For 10 crystals of two elements, the table gives the volume per atom and density as obtained from r2SCAN+rVV10 calculations carried out with VASP. The mean atomic mass is simply obtained from the formula, whereas the other values come from the calculations.

| crystal | mean atomic mass (u) | volume per atom (Å³) | density (g/cm³) |
|---|---|---|---|
| SnS2 (P6_3mc) | 60.9 | 22.98 | 4.40 |
| IrRu (P-3m1) | 146.6 | 13.84 | 17.60 |
| Hf3N2 (R3m) | 112.7 | 13.72 | 13.64 |
| Ag2Te (I4/mmm) | 114.4 | 24.47 | 7.77 |
| SnS (P4/nmm) | 75.4 | 25.32 | 4.94 |
| InAu (rock salt) | 155.9 | 22.57 | 11.47 |
| CoGe2 (fluorite) | 68.1 | 14.47 | 7.81 |
| PbS (NiAs type) | 119.6 | 26.59 | 7.47 |
| TiPt (CsCl type) | 121.5 | 15.72 | 12.83 |
| HgTe (wurtzite) | 164.1 | 35.01 | 7.78 |

The largest volume per atom in the table belongs to HgTe (35.01 Å³), the smallest to Hf3N2 (13.72 Å³). Crystals with a higher density tend to have a smaller volume per atom, although the trend is not without exceptions. HgTe and SnS2 show that the rule can fail. The density is higher for HgTe (7.78 g/cm³) than for SnS2 (4.40 g/cm³), whereas the volume per atom is larger for HgTe (35.01 Å³) than for SnS2 (22.98 Å³). We find HgTe to be denser than SnS2 even though each of its atoms occupies more room. Its atoms are heavier on average (164.1 u against 60.9 u), and since density is the mean atomic mass over the volume per atom, this is enough to explain the result. In density, Ag2Te and CoGe2 hardly differ (7.77 g/cm³ against 7.81 g/cm³). In volume per atom, however, they are well apart, at 24.47 Å³ and 14.47 Å³.